### Table of elastic constant C33, elastic constant C44 and shear modulus, crystals of space group P3m1

Calculation setup: MACE-MPA-0, code MACE. The table gives elastic constant C33, elastic constant C44 and shear modulus for 18 crystals of space group P3m1.

```
crystal      C33 (GPa)  C44 (GPa)  shear modulus (GPa)
SrMgCuBi2         56.3        3.9                  6.2
MgZn2CdTe4        76.7       13.1                 15.8
SiGe2Sn3          94.8       19.5                 22.1
MgZn5Se6         102.5       20.1                 24.0
InBP2            181.8       21.8                 23.4
GaAlSb2           99.0       22.8                 25.7
Al3Sb2As         105.4       23.4                 26.2
MgSnPbTe3         65.2       29.6                 21.1
GaAlP2           186.1       36.9                 43.7
AlInCO           199.4       37.2                 46.7
Co5Pd3SiGe3      160.9       40.3                 25.3
NbVC             362.7       44.1                 68.3
Ta2Nb3CN4        694.5       94.9                143.2
VWCN             630.2      104.5                136.2
CoIrRu           488.4      141.5                167.8
CrMoN2           745.3      158.5                171.3
Cr2WMoN4         751.7      163.4                172.4
TaMo7N8          776.5      169.7                164.5
```

Elastic constant C44 ranges from 3.9 GPa for SrMgCuBi2 to 169.7 GPa for TaMo7N8. Shear modulus tends to follow elastic constant C44: the entries with a higher elastic constant C44 mostly show a higher shear modulus. MgSnPbTe3 and MgZn5Se6 do not fit the tendency. The elastic constant C44 of MgSnPbTe3 is higher (29.6 GPa against 20.1 GPa), while its shear modulus is lower (21.1 GPa against 24.0 GPa). Co5Pd3SiGe3 and Al3Sb2As are another exception: Co5Pd3SiGe3 has the higher elastic constant C44 (40.3 GPa against 23.4 GPa), yet its shear modulus is lower (25.3 GPa against 26.2 GPa). For the 3 entries that contain molybdenum, the average elastic constant C44 comes to 163.9 GPa, and for the remainder to 43.6 GPa.